### Calculated distance to the site's neighbours, density of states near the Fermi level and change in volume per atom of point defects in crystals that contain oxygen

This table gives distance to the site's neighbours, density of states near the Fermi level and change in volume per atom for 13 point defects in crystals that contain oxygen. Calculations done in VASP at the r2SCAN level.

```
crystal	crystal structure	defect	mean distance to neighbours (Å)	DOS within 0.4 eV of the Fermi level (states/eV per atom)	change in volume (%)
RuO2	rutile	25% Co	1.909	0.53	-4.3
Ba2LiOsO6	Fm-3m	4.17% S	2.265	0.51	3.4
FeCO3	R-3c	25% B	1.371	0.50	-1.1
Ba2YCu3O7	Pmmm	14.3% N	1.916	0.47	0.3
IrO2	P4_2/mnm	H-doped, cell of 24 atoms	1.915	0.45	-0.9
IrWO4	I4_1md	25% Sb	2.151	0.45	3.0
Ti3NbO8	Cmmm	V-doped, cell of 24 atoms	2.034	0.33	-0.1
V3WO8	Pmm2	12.5% N	1.909	0.28	-1.3
BaTaO3	R-3m	25% La, −2% biaxial strain in the (111) plane	2.272	0.27	6.9
KLaTa2O6	Fm-3m	8.33% F	2.152	0.27	1.8
Ba2NbFeO6	P4/mmm	8.33% Cl	2.623	0.20	10.4
Ba2HfRuO6	P4/mmm	8.33% F	2.191	0.18	1.5
TiNbPb2O6	Pmm2	16.7% N	2.281	0.00	6.9
```

Density of states near the Fermi level runs from 0.00 states/eV per atom for TiNbPb2O6 with 16.7% N up to 0.53 states/eV per atom for RuO2 with 25% Co. Crystals with a higher density of states near the Fermi level mostly have a smaller distance to the site's neighbours. Not without exceptions. One case that does not fit: Ba2LiOsO6 with 4.17% S against V3WO8 with 12.5% N. The density of states near the Fermi level of Ba2LiOsO6 with 4.17% S is higher (0.51 states/eV per atom against 0.28 states/eV per atom). Its distance to the site's neighbours is larger (2.265 Å against 1.909 Å). Mean density of states near the Fermi level for the 3 crystals that contain niobium: 0.18 states/eV per atom. For the rest: 0.39 states/eV per atom.